# Electron affinity, ionisation energy, minimum direct gap and surface energy in films that contain oxygen

The following table contains calculated electron affinity, ionisation energy, minimum direct gap and surface energy for 9 films that contain oxygen. The calculations used r2SCAN+D3(BJ) as implemented in the unnamed plane-wave code.

| crystal | crystal structure | film | electron affinity (eV) | ionisation energy (eV) | minimum direct gap (eV) | surface energy (J/m²) |
|---|---|---|---|---|---|---|
| BeO(101) | P4_2/mnm | 11.6 Å | 1.227 | 7.5 | 6.282 | 2.13 |
| HfO2(110) | P2_1/c | 7.2 Å | 1.765 | 6.3 | 4.506 | 1.76 |
| ScAlO3(11-20) | R3c | 10.2 Å | 2.450 | 6.9 | 4.482 | 1.96 |
| Y2ScAlO6(11-20) | P-6m2 | 5.3 Å | 1.571 | 5.0 | 3.494 | 1.49 |
| NbAlO4(010) | Pbcn | 11.3 Å | 3.923 | 7.1 | 3.261 | 1.43 |
| ZrTiO4(100) | Pmma | 5.8 Å | 4.046 | 6.7 | 3.035 | 1.09 |
| AlCuO2(10-10) | P6_3/mmc | 4.9 Å | 3.038 | 4.8 | 2.715 | 1.33 |
| ScGaCu2O4(11-20) | P-3m1 | 6.2 Å | 3.116 | 4.5 | 1.388 | 1.25 |
| Ag2SeO4(001) | Fddd | 12.5 Å | 5.397 | 6.5 | 1.108 | 0.50 |

In general, the minimum direct gap is larger where the surface energy is higher. ScAlO3(11-20) and HfO2(110) are one exception. ScAlO3(11-20) has the higher surface energy of the two, 1.96 J/m² compared with 1.76 J/m², while its minimum direct gap, 4.482 eV, is smaller than that of HfO2(110), 4.506 eV. The largest and smallest values of the minimum direct gap are those of BeO(101) (6.282 eV) and Ag2SeO4(001) (1.108 eV).